The table below gives the mean nearest-neighbour distance, density, bulk modulus and formation energy of 8 crystals that contain platinum, calculated with PBE+D3(BJ) in VASP.

```json
[
  {"crystal": "Hf3PtS8 (P2/m)", "mean nearest-neighbour distance (Å)": 2.485, "density (g/cm³)": 6.6, "bulk modulus (GPa)": 38, "formation energy (eV/atom)": -1.345},
  {"crystal": "PtAs2 (CdI2 type)", "mean nearest-neighbour distance (Å)": 2.533, "density (g/cm³)": 10.6, "bulk modulus (GPa)": 106, "formation energy (eV/atom)": -0.195},
  {"crystal": "PtSnSe2S2 (P2/m)", "mean nearest-neighbour distance (Å)": 2.478, "density (g/cm³)": 6.9, "bulk modulus (GPa)": 43, "formation energy (eV/atom)": -0.452},
  {"crystal": "PtS2 (P6_3mc)", "mean nearest-neighbour distance (Å)": 2.388, "density (g/cm³)": 7.7, "bulk modulus (GPa)": 57, "formation energy (eV/atom)": -0.448},
  {"crystal": "TiPtSe2S2 (Pm)", "mean nearest-neighbour distance (Å)": 2.405, "density (g/cm³)": 6.6, "bulk modulus (GPa)": 46, "formation energy (eV/atom)": -0.787},
  {"crystal": "PtSnS4 (C2/m)", "mean nearest-neighbour distance (Å)": 2.446, "density (g/cm³)": 5.9, "bulk modulus (GPa)": 42, "formation energy (eV/atom)": -0.507},
  {"crystal": "Pt3Se4S2 (C2/m)", "mean nearest-neighbour distance (Å)": 2.457, "density (g/cm³)": 9.3, "bulk modulus (GPa)": 66, "formation energy (eV/atom)": -0.400},
  {"crystal": "Pt3Te2 (I4/mmm)", "mean nearest-neighbour distance (Å)": 2.651, "density (g/cm³)": 13.6, "bulk modulus (GPa)": 72, "formation energy (eV/atom)": -0.060}
]
```

The highest formation energy in the table belongs to Pt3Te2, at -0.060 eV/atom, and the lowest to Hf3PtS8, at -1.345 eV/atom. In most cases, a crystal whose formation energy is higher also has a higher density. Compare PtSnS4 with Hf3PtS8: the formation energy is -0.507 eV/atom for PtSnS4 and -1.345 eV/atom for Hf3PtS8, so PtSnS4 has the higher formation energy. Its density, however, is lower, 5.9 g/cm³ against 6.6 g/cm³.